Computed density, maximum zone-centre phonon frequency without LO shift and mean nearest-neighbour distance of crystals that contain aluminium

The density, maximum zone-centre phonon frequency without LO shift and mean nearest-neighbour distance of 12 crystals that contain aluminium were determined by r2SCAN calculations in the unnamed code and are presented below. Values of the mean atomic mass follow from the formula of each crystal and are not calculation results.

| crystal | density (g/cm³) | max. phonon at Γ, no LO shift (cm⁻¹) | mean atomic mass (u) | mean nearest-neighbour distance (Å) |
|---|---|---|---|---|
| Al2In3Sb5 (I-4m2) | 5.100 | 318.21 | 101 | 2.7586 |
| AlCuRh2 (Pmm2) | 9.299 | 327.54 | 74 | 2.5738 |
| AlW3 (Pm-3n) | 15.638 | 356.39 | 145 | 2.5590 |
| Al3Cu2 (P-3m1) | 4.753 | 360.10 | 42 | 2.4571 |
| AlInCu2SeS3 (P1) | 4.493 | 421.55 | 56 | 2.3220 |
| Na2AlGaS4 (I-4) | 2.487 | 450.58 | 34 | 2.3891 |
| AlCuPt2 (I-4m2) | 14.240 | 232.05 | 120 | 2.6530 |
| BaAlGa (P-6m2) | 4.319 | 259.54 | 78 | 2.9419 |
| Ti2Al5Mo (P4/mmm) | 4.377 | 354.65 | 41 | 2.7478 |
| AlGa3As2P2 (R3m) | 4.319 | 440.92 | 56 | 2.3919 |
| Al12CuRu (Amm2) | 3.733 | 437.46 | 35 | 2.5538 |
| Al2CuRu3 (P-3m1) | 8.922 | 350.36 | 70 | 2.5501 |

The data indicate an inverse tendency: where the maximum zone-centre phonon frequency without LO shift is higher, the mean nearest-neighbour distance is mostly smaller. A counterexample is given by Al2In3Sb5 and AlCuPt2. With a maximum zone-centre phonon frequency without LO shift of 318.21 cm⁻¹, Al2In3Sb5 exceeds AlCuPt2 (232.05 cm⁻¹) in this respect, but its mean nearest-neighbour distance, 2.7586 Å, is larger than the 2.6530 Å found for AlCuPt2. Among the crystals considered, BaAlGa has the largest mean nearest-neighbour distance (2.9419 Å), while AlInCu2SeS3 has the smallest (2.3220 Å).